For 16 crystals that contain tin we calculated the effective electron mass and volume per atom with LDA, using VASP 6.6.1. The results are collected in the table below. It should be borne in mind that the mean atomic mass is determined by the formula and not by the calculations. Not all of the crystals listed need be obtainable in practice. Calculations such as these do not address that question, and some of the structures exist only on paper.

\begin{tabular}{lrrrr}
\hline
crystal & structure & electron mass (mₑ) & volume per atom (Å³) & mean atomic mass (u) \\
\hline
HfSnO4 & Cc & 0.96 & 28.832 & 60.20 \\
Ti2SnPb3O9 & Pmm2 & 0.65 & 12.546 & 65.34 \\
BaSrTiSnO6 & P4/mmm & 0.62 & 12.734 & 48.75 \\
TiSnPb2O6 & P4mm & 0.49 & 12.791 & 67.70 \\
Ba2Si2SnO8 & P4bm & 0.44 & 14.562 & 44.43 \\
Si5Ge2SnC4 & R3 & 0.36 & 14.127 & 37.70 \\
TiSnPb2O6 & I4/m & 0.33 & 12.424 & 67.70 \\
MgSn2I3Br3 & P31m & 0.30 & 32.902 & 98.02 \\
SnSiO4 & I4\_1md & 0.30 & 9.814 & 35.13 \\
ZrGe2SnO6 & P4/mmm & 0.29 & 13.005 & 45.12 \\
SrAl2SnO6 & R32 & 0.28 & 10.104 & 35.63 \\
SnO2 & P6\_3/mmc & 0.27 & 28.344 & 50.24 \\
LiLaSn2O6 & Pmm2 & 0.24 & 12.953 & 47.93 \\
KLaSn2O6 & P4/mmm & 0.23 & 13.052 & 51.14 \\
SiSnC3 & R3m & 0.21 & 11.508 & 36.57 \\
SnC & R3m & 0.10 & 15.827 & 65.36 \\
\hline
\end{tabular}

For the crystals in the table, the effective electron mass and the mean atomic mass appear to be unrelated. Of the crystals in the table, 3 contain carbon. Their mean effective electron mass is 0.22 mₑ, whereas the remaining crystals average 0.42 mₑ.